Volume per atom and formation energy across crystals of space group P3m1 that contain nitrogen

We run PBEsol calculations in the unnamed code on 16 crystals of space group P3m1 that contain nitrogen and collect their volume per atom and formation energy in the table below.

```
crystal,volume per atom (Å³),formation energy (eV/atom)
InSbAsN,22.288,0.327
Ga2In4Sb5N,29.198,0.086
In6PN5,16.857,0.048
Al2In4Sb5N,29.304,0.041
ScIn4BAs5N,23.797,-0.045
RuW3CN3,10.092,-0.094
Al2In4PN5,15.078,-0.247
AlAsN2,13.585,-0.270
TiMo3C2N2,9.988,-0.543
TiCdN2,11.873,-0.654
AlB3AsN3,8.763,-0.807
Al6AsPN4,13.492,-0.833
Al3Ga2InN6,11.557,-0.871
AlBN2,8.154,-1.051
ZrV2CN2,9.716,-1.064
ZrTiMoN3,10.273,-1.350
```

- Formation energy and volume per atom tend to move together here: a higher formation energy usually comes with a larger volume per atom.
- Not every pair follows it. RuW3CN3 has a formation energy of -0.094 eV/atom and Al6AsPN4 one of -0.833 eV/atom, but the volume per atom of RuW3CN3 is 10.092 Å³, which is smaller than the 13.492 Å³ of Al6AsPN4.
- Averaging the volume per atom over the 3 crystals that contain antimony gives 26.930 Å³. Over the remaining crystals it gives 12.556 Å³.
- Of all these crystals, AlBN2 shows the smallest volume per atom at 8.154 Å³, while Al2In4Sb5N reaches 29.304 Å³, the largest volume per atom here.

Whether all of these crystals can be made is something these calculations do not show. A few exist only on paper.